**Calculated effective hole mass, volume per atom and band gap of crystals that contain hydrogen**

We start from a table of 12 crystals that contain hydrogen. For each one it gives the effective hole mass, volume per atom and band gap, as calculated with r2SCAN+D3(BJ) in VASP.

```json
[
  {"crystal": "HO (P4_12_12)", "hole mass (mₑ)": 5.4, "volume per atom (Å³)": 7.2, "band gap (eV)": 4.908},
  {"crystal": "MoH3F3 (R3m)", "hole mass (mₑ)": 1.6, "volume per atom (Å³)": 8.2, "band gap (eV)": 2.875},
  {"crystal": "CdH2O2 (P-3m1)", "hole mass (mₑ)": 1.2, "volume per atom (Å³)": 9.8, "band gap (eV)": 2.245},
  {"crystal": "CuH4C5SN3 (P2_1)", "hole mass (mₑ)": 1.6, "volume per atom (Å³)": 11.1, "band gap (eV)": 1.470},
  {"crystal": "H3CCl (P2_1/c)", "hole mass (mₑ)": 2.7, "volume per atom (Å³)": 12.0, "band gap (eV)": 5.845},
  {"crystal": "AuHO (Aem2)", "hole mass (mₑ)": 0.4, "volume per atom (Å³)": 12.3, "band gap (eV)": 0.472},
  {"crystal": "Ge2H2O3 (R-3)", "hole mass (mₑ)": 2.5, "volume per atom (Å³)": 12.9, "band gap (eV)": 4.894},
  {"crystal": "BaP2H4O4 (Ccce)", "hole mass (mₑ)": 1.5, "volume per atom (Å³)": 12.9, "band gap (eV)": 5.526},
  {"crystal": "SrCaH4 (P4/mmm)", "hole mass (mₑ)": 0.3, "volume per atom (Å³)": 14.7, "band gap (eV)": 0.613},
  {"crystal": "Na2CaH2Cl2 (P4/mmm)", "hole mass (mₑ)": 1.1, "volume per atom (Å³)": 22.8, "band gap (eV)": 3.143},
  {"crystal": "K2ZnH2Br2 (P4/mmm)", "hole mass (mₑ)": 0.7, "volume per atom (Å³)": 23.0, "band gap (eV)": 1.244},
  {"crystal": "K2CdH2Br2 (P4/mmm)", "hole mass (mₑ)": 0.5, "volume per atom (Å³)": 25.1, "band gap (eV)": 0.848}
]
```

The largest effective hole mass in the table is that of HO, at 5.4 mₑ. At the other end stands SrCaH4, with 0.3 mₑ. If we order the crystals by band gap, the effective hole mass mostly increases along the list as well. Check Na2CaH2Cl2 and CuH4C5SN3 for yourself. Na2CaH2Cl2 has the larger band gap (3.143 eV, against 1.470 eV for CuH4C5SN3), yet its effective hole mass (1.1 mₑ) is smaller than that of CuH4C5SN3 (1.6 mₑ). The band gap is 4.908 eV for HO and 4.894 eV for Ge2H2O3, nearly the same. The effective hole mass, however, is 5.4 mₑ for the first and 2.5 mₑ for the second.